Below are 6 sheets that contain tellurium. Their minimum direct gap and mean nearest-neighbour distance come from r2SCAN+rVV10 calculations run in VASP.

| crystal | form | minimum direct gap (eV) | mean nearest-neighbour distance (Å) |
|---|---|---|---|
| GeSb2Te3Se | single layer | 0.765 | 2.89 |
| SnTe | 3 layers | 0.789 | 2.93 |
| InTe | 2 layers | 1.495 | 2.82 |
| SiTe2 | 2 layers | 1.584 | 2.52 |
| WTe2 | turned 180°, Te over a hollow | 1.154 | 2.73 |
| Sb4Te3Se3 | single layer | 0.658 | 2.87 |

- As a tendency, the crystals with the larger minimum direct gaps are those with the smaller mean nearest-neighbour distances, with some exceptions.
- Compare SnTe and Sb4Te3Se3: the minimum direct gap is 0.789 eV for SnTe and 0.658 eV for Sb4Te3Se3, while the mean nearest-neighbour distance is 2.93 Å and 2.87 Å. So here the larger minimum direct gap goes with the larger mean nearest-neighbour distance.
- The largest minimum direct gap in the set belongs to SiTe2 at 1.584 eV, the smallest to Sb4Te3Se3 at 0.658 eV.